## Fermi velocity, density of states near the Fermi level and mean nearest-neighbour distance of crystals of space group P3m1 that contain fluorine

Below are 11 crystals of space group P3m1 that contain fluorine with their Fermi velocity, density of states near the Fermi level and mean nearest-neighbour distance, calculated with PBE+D3(BJ) using VASP 6.6.1. Mean atomic masses were taken from the formulas rather than calculated.

| crystal | mean Fermi velocity (×10⁵ m/s) | DOS within 0.2 eV of the Fermi level (states/eV per atom) | mean atomic mass (u) | mean nearest-neighbour distance (Å) |
|---|---|---|---|---|
| CuBiNF | 4.1 | 0.63 | 76.4 | 2.058 |
| TaNF | 2.2 | 0.85 | 71.3 | 2.094 |
| AgBiNF | 4.9 | 0.51 | 87.5 | 2.208 |
| AuBiNF | 5.8 | 0.43 | 109.7 | 2.267 |
| InBiNF | 10.5 | 0.18 | 89.2 | 2.154 |
| TaPF | 3.8 | 0.64 | 77.0 | 2.328 |
| AuBiPF | 5.3 | 0.51 | 114.0 | 2.412 |
| TaAsF | 7.1 | 0.29 | 91.6 | 2.418 |
| InAgNF | 3.6 | 0.48 | 63.9 | 2.193 |
| TaSbF | 5.9 | 0.37 | 107.2 | 2.499 |
| AlAgNF | 3.2 | 0.47 | 42.0 | 1.958 |

The largest mean nearest-neighbour distance belongs to TaSbF (2.499 Å), the smallest mean nearest-neighbour distance to AlAgNF (1.958 Å). The mean nearest-neighbour distance mostly goes up with the mean atomic mass. CuBiNF and InAgNF go against this. CuBiNF has the higher mean atomic mass (76.4 u against 63.9 u), yet its mean nearest-neighbour distance is smaller (2.058 Å against 2.193 Å). Here is a series in which a single element moves down its group: CuBiNF 2.058 Å, AgBiNF 2.208 Å, AuBiNF 2.267 Å. The mean nearest-neighbour distance goes up at every step.